## Films with (11-20) faces and their electron affinity, surface energy, mean nearest-neighbour distance and minimum direct gap

Below, 8 films with (11-20) faces are compared by their electron affinity, surface energy, mean nearest-neighbour distance and minimum direct gap. Every entry is a calculated result, obtained with LDA in the unnamed plane-wave code.

| crystal | crystal structure | film | electron affinity (eV) | surface energy (J/m²) | mean nearest-neighbour distance (Å) | minimum direct gap (eV) |
|---|---|---|---|---|---|---|
| NaYAsBr(11-20) | R3m | 8.2 Å | 2.95 | 0.78 | 2.745 | 1.5 |
| MgSnN2(11-20) | R3m | 8.4 Å | 5.06 | 1.60 | 1.997 | 0.2 |
| ScInO3(11-20) | R-3 | 10.7 Å | 4.53 | 1.65 | 2.027 | 2.4 |
| Na2BrCl(11-20) | R-3m | 15.9 Å | 2.31 | 0.39 | 2.739 | 3.9 |
| BN(11-20) | wurtzite | 3.8 Å | 4.38 | 3.12 | 1.447 | 2.6 |
| Hg2AsI(11-20) | R3m | 6.7 Å | 4.17 | 0.19 | 2.564 | 1.5 |
| Ga2BiAs(11-20) | R3m | 4.2 Å | 3.93 | 0.45 | 2.459 | 1.3 |
| Li3Sb(11-20) | P6_3/mmc | 9.1 Å | 3.49 | 0.64 | 2.617 | 0.7 |

A larger electron affinity usually goes together with a smaller mean nearest-neighbour distance in this table. NaYAsBr(11-20) and Na2BrCl(11-20) run against this tendency. NaYAsBr(11-20) has the larger electron affinity (2.95 eV against 2.31 eV), yet its mean nearest-neighbour distance is larger (2.745 Å against 2.739 Å). The electron affinity ranges from 2.31 eV for Na2BrCl(11-20) to 5.06 eV for MgSnN2(11-20).